# Calculated distance to the site's neighbours and maximum gap near the Fermi level for zirconium-doped crystals

This table covers 10 zirconium-doped crystals. For each, the distance to the site's neighbours and maximum gap near the Fermi level were computed with r2SCAN+D3(BJ). The unnamed code was used.

```
crystal    crystal structure                      defect  mean distance to neighbours (Å)  max. gap near the Fermi level (eV)
InSb             zinc blende  Zr-doped, cell of 32 atoms                            2.824                               0.512
GaSb             zinc blende  Zr-doped, cell of 32 atoms                            2.803                               0.501
HfS3                  P2_1/m  Zr-doped, cell of 48 atoms                            2.635                               1.442
SrTiO3                I4/mcm  Zr-doped, cell of 40 atoms                            2.587                               2.971
SnS2                    R-3m  Zr-doped, cell of 36 atoms                            2.583                               1.028
Al2PBrCl2               P2/m  Zr-doped, cell of 24 atoms                            2.563                               1.113
WS2                 P6_3/mmc  Zr-doped, cell of 24 atoms                            2.494                               0.441
YSc2In2N5                R3m  Zr-doped, cell of 40 atoms                            2.277                               1.341
Y3Sc4N7                  R3m  Zr-doped, cell of 42 atoms                            2.267                               0.349
V2O5                    Pmmn  Zr-doped, cell of 28 atoms                            2.067                               1.409
```

At the top of the range in distance to the site's neighbours stands Zr-doped InSb, with 2.824 Å. At the bottom stands Zr-doped V2O5, with 2.067 Å. Between maximum gap near the Fermi level and distance to the site's neighbours, no clear connection appears in this table.